### Crystals of space group Imm2: band gaps

Below you'll find band gaps for 13 crystals of space group Imm2. These are calculated values (HSE06, run in VASP). Before these calculations, the structures had been relaxed with r2SCAN, which is another method. The mean atomic mass isn't a calculated result. It follows directly from the formula.

| crystal | mean atomic mass (u) | band gap (eV) |
|---|---|---|
| AlGaCu2O4 | 36.0 | 2.982 |
| Al2GaP3 | 36.1 | 2.321 |
| Ga2SeS2 | 56.5 | 1.697 |
| Ca3MgSe4 | 57.6 | 2.909 |
| Al2GaAs3 | 58.1 | 2.130 |
| Al3Sb2P | 59.2 | 1.518 |
| Al2GaSb3 | 81.5 | 1.461 |
| In2Se2S | 83.9 | 1.788 |
| Ga5Sb3As2 | 86.4 | 0.668 |
| Au2GeSe3 | 117.2 | 0.000 |
| ZnCdHgTe3 | 126.9 | 1.072 |
| Zn2CdHg2Te5 | 128.2 | 0.944 |
| Cd4HgTe5 | 128.8 | 1.085 |

There is a general tendency for the band gap to be smaller where the mean atomic mass is higher, with some exceptions. Cd4HgTe5 and Ga5Sb3As2 go against it. The mean atomic mass of Cd4HgTe5 is higher than that of Ga5Sb3As2 (128.8 u and 86.4 u), but the band gap of Cd4HgTe5 is larger: 1.085 eV compared with 0.668 eV.

A further case is Al2GaAs3 versus Ga2SeS2: with 58.1 u against 56.5 u, Al2GaAs3 has a higher mean atomic mass, but with 2.130 eV against 1.697 eV, its band gap is larger. Going down the group in Al2GaP3 2.321 eV, Al2GaAs3 2.130 eV, Al2GaSb3 1.461 eV, the band gap falls with each step.